### Electron affinity, band gap, ionisation energy and surface energy of films that contain tellurium

Listed below are 8 films that contain tellurium together with their electron affinity, band gap, ionisation energy and surface energy. These values were obtained from calculations with PBEsol performed in VASP.

```
crystal	crystal structure	film	electron affinity (eV)	band gap (eV)	ionisation energy (eV)	surface energy (J/m²)
NaLiGa2Te4(100)	I-4	16.9 Å	3.87	1.5	5.3	0.34
Bi2TeSe(11-20)	R-3m	4.7 Å	4.24	0.2	4.5	0.40
Hg2TeS(11-20)	R3m	4.4 Å	3.99	1.3	5.3	0.11
HgTe(110)	zinc blende	9.3 Å	4.27	0.6	4.9	0.17
Mg5TeS4(11-20)	R-3m	7.5 Å	3.59	1.1	4.7	0.74
ZnTe(11-20)	wurtzite	6.4 Å	3.55	1.9	5.5	0.31
MnCdTe2(11-20)	P3m1	4.5 Å	4.20	0.8	5.0	0.29
GeSn4Te5(11-20)	R-3m	4.4 Å	3.88	0.5	4.4	0.27
```

A tendency was apparent for the ionisation energy to be higher in crystals whose band gap was larger. A comparison of Mg5TeS4(11-20) and HgTe(110) gave a contrary result: Mg5TeS4(11-20) had a larger band gap (1.1 eV, against 0.6 eV for HgTe(110)), but its ionisation energy was lower (4.7 eV, against 4.9 eV). The ionisation energy ranged from 4.4 eV for GeSn4Te5(11-20) to 5.5 eV for ZnTe(11-20).